## The minimum optical phonon frequency and Debye temperature of crystals that contain vanadium

Here we collect 14 crystals that contain vanadium and list their minimum optical phonon frequency and Debye temperature. All values were calculated with PET-OMat-S, using UPET.

| crystal | structure | min. optical phonon at Γ (cm⁻¹) | elastic Debye temperature (K) |
|---|---|---|---|
| TiVC2 | P4/mmm | 291.9 | 936 |
| NbV2Ga | Ama2 | 84.1 | 289 |
| Ta2V2Si7Ge | Imm2 | 120.5 | 520 |
| VMoC | P3m1 | 199.2 | 574 |
| Li2VCo3O8 | R3m | 191.4 | 600 |
| VGaC2 | P3m1 | 56.9 | 472 |
| Hf3VN4 | Pm-3m | 113.6 | 516 |
| TiVSi2 | Pmmm | 59.4 | 503 |
| V3CrO8 | C2/m | 120.3 | 734 |
| Ti2TaVSi4 | Pmm2 | 38.8 | 348 |
| TiTaVB3 | Imm2 | 195.9 | 553 |
| Nb4V2C3 | P-3m1 | 32.1 | 426 |
| Nb2V2Si4As3P | I4mm | 131.9 | 559 |
| NbVO4 | P-42_1m | 85.9 | 585 |

As a rule, the crystals with a higher Debye temperature also have a higher minimum optical phonon frequency, though the rule is not strict. A counterexample is V3CrO8, which has a higher Debye temperature than TiTaVB3 (734 K against 553 K) and still a minimum optical phonon frequency that is lower (120.3 cm⁻¹ against 195.9 cm⁻¹). VMoC and NbVO4 have nearly the same Debye temperature, 574 K and 585 K, but clearly different minimum optical phonon frequencies: 199.2 cm⁻¹ and 85.9 cm⁻¹. The highest minimum optical phonon frequency in the table belongs to TiVC2, at 291.9 cm⁻¹, and the lowest to Nb4V2C3, at 32.1 cm⁻¹.